A table of lattice parameter c and mean nearest-neighbour distance for crystals of space group C2 that contain sulfur

For 7 crystals of space group C2 that contain sulfur, the lattice parameter c and mean nearest-neighbour distance were calculated with PBE+D3(BJ) using GPAW, and the results are collected in the following table. The mean atomic mass follows from the chemical formula alone and is not a result of the calculations.

| crystal | mean atomic mass (u) | c (Å) | mean nearest-neighbour distance (Å) |
|---|---|---|---|
| SeS11 | 36 | 4.481 | 2.10 |
| TeS2 | 64 | 4.990 | 2.25 |
| AlPTe2S2 | 63 | 6.000 | 2.25 |
| ZnCdAs2S6 | 52 | 6.801 | 2.27 |
| Se2S | 63 | 4.909 | 2.27 |
| Se5S | 71 | 6.978 | 2.36 |
| Te2S | 96 | 5.479 | 2.56 |

The mean nearest-neighbour distance spans from 2.10 Å for SeS11 up to 2.56 Å for Te2S. In most cases, a crystal with a larger mean nearest-neighbour distance also has a higher mean atomic mass. For ZnCdAs2S6 and TeS2 the tendency does not hold. With 2.27 Å, the mean nearest-neighbour distance of ZnCdAs2S6 is larger than the 2.25 Å of TeS2, yet its mean atomic mass, 52 u, is lower than 64 u.